The density, formation energy and mean nearest-neighbour distance of crystals of four elements from calculation

Here we turn to 13 crystals of four elements. Their density, formation energy and mean nearest-neighbour distance, as listed in the table, come from calculations with PET-MAD-S 1.6 performed in UPET. Strictly speaking, the mean atomic mass is not an outcome of the calculations but a consequence of the composition given by the formula.

<table>
<tr><th>crystal</th><th>mean atomic mass (u)</th><th>density (g/cm³)</th><th>formation energy (eV/atom)</th><th>mean nearest-neighbour distance (Å)</th></tr>
<tr><td>MgZn7Se2S6 (P3m1)</td><td>52</td><td>4.2</td><td>-1.0542</td><td>2.36</td></tr>
<tr><td>MgZn3CdSe5 (R3m)</td><td>73</td><td>4.9</td><td>-0.9480</td><td>2.48</td></tr>
<tr><td>K3NaAl2In2 (P-4m2)</td><td>53</td><td>3.2</td><td>0.0198</td><td>3.27</td></tr>
<tr><td>Sr6GeSN2 (P4/mmm)</td><td>66</td><td>4.1</td><td>-1.0020</td><td>2.74</td></tr>
<tr><td>AlGaInN3 (Pmm2)</td><td>42</td><td>5.7</td><td>-0.7768</td><td>1.95</td></tr>
<tr><td>CdCu2GeS4 (P1)</td><td>55</td><td>4.6</td><td>-0.5298</td><td>2.29</td></tr>
<tr><td>GaSbTeS2 (Imm2)</td><td>77</td><td>4.1</td><td>-0.2498</td><td>2.44</td></tr>
<tr><td>MgCu3SeS3 (Pm)</td><td>49</td><td>4.2</td><td>-0.5294</td><td>2.28</td></tr>
<tr><td>InTlAu2S4 (P222_1)</td><td>105</td><td>6.9</td><td>-0.2757</td><td>2.38</td></tr>
<tr><td>Ca2MgZnPd (Imm2)</td><td>55</td><td>3.9</td><td>-0.4531</td><td>2.84</td></tr>
<tr><td>SrLa4HgSe8 (I-4)</td><td>105</td><td>6.4</td><td>-2.0133</td><td>2.97</td></tr>
<tr><td>Cs2GePbBr6 (P4/mmm)</td><td>103</td><td>4.5</td><td>-1.4591</td><td>3.07</td></tr>
<tr><td>HfTiSiGe (Pmmm)</td><td>82</td><td>8.2</td><td>-0.4453</td><td>2.63</td></tr>
</table>

Across these crystals, formation energy and density appear to vary independently of one another. The highest formation energy in the table, 0.0198 eV/atom, belongs to K3NaAl2In2, whereas SrLa4HgSe8 has the lowest, -2.0133 eV/atom.